### Point defects in crystals that contain oxygen and their calculated distance to the site's neighbours and maximum gap near the Fermi level

Each row is one of 16 point defects in crystals that contain oxygen, and the columns give the distance to the site's neighbours and maximum gap near the Fermi level. The numbers are calculated, using HSE06 as implemented in the unnamed code.

| crystal | crystal structure | defect | mean distance to neighbours (Å) | max. gap near the Fermi level (eV) |
|---|---|---|---|---|
| HfNb3O6 | R-3 | As-doped, cell of 40 atoms | 2.511 | 0.93 |
| BiVO4 | I4_1/a | As-doped, cell of 24 atoms | 2.554 | 3.58 |
| WO3 | P6/mmm | Te-doped, cell of 24 atoms | 1.897 | 1.82 |
| ZrO2 | P4_2/nmc | Ba-doped, cell of 48 atoms | 2.569 | 5.45 |
| SiO2 | P4_2/mnm | Cr-doped, cell of 48 atoms | 1.858 | 2.11 |
| LiNbO3 | R3c | 25% Cu | 2.379 | 2.72 |
| ScVO4 | I4_1/amd | Ti-doped, cell of 48 atoms | 1.792 | 3.54 |
| Ta2O5 | Pmmn | 25% Cr | 1.920 | 2.28 |
| GeO2 | P3_121 | 16.7% Se | 2.309 | 3.16 |
| BaO | NiAs type | P-doped, cell of 48 atoms | 3.031 | 1.44 |
| Li7TaO6 | R3 | S-doped, cell of 56 atoms | 2.295 | 5.12 |
| Y2Si2O7 | P2_1/m | Ge-doped, cell of 44 atoms | 1.740 | 6.74 |
| Ag2O3 | Fdd2 | 8.33% In | 2.143 | 1.76 |
| AuPO4 | C2/c | Ge-doped, cell of 36 atoms | 1.784 | 1.99 |
| Ba2In2O5 | Ima2 | P-doped, cell of 36 atoms | 2.464 | 1.47 |
| CaWO4 | I4_1/a | 25% Mg | 2.361 | 5.54 |

If you scan the distance to the site's neighbours column, the top value belongs to P-doped BaO with 3.031 Å and the bottom value to Ge-doped Y2Si2O7 with 1.740 Å. In this table there is no clear connection between the maximum gap near the Fermi level and the distance to the site's neighbours. Take As-doped BiVO4 and Ti-doped ScVO4, with maximum gap near the Fermi level values of 3.58 eV and 3.54 eV. Those are nearly the same, but the distance to the site's neighbours comes out as 2.554 Å for As-doped BiVO4 and 1.792 Å for Ti-doped ScVO4.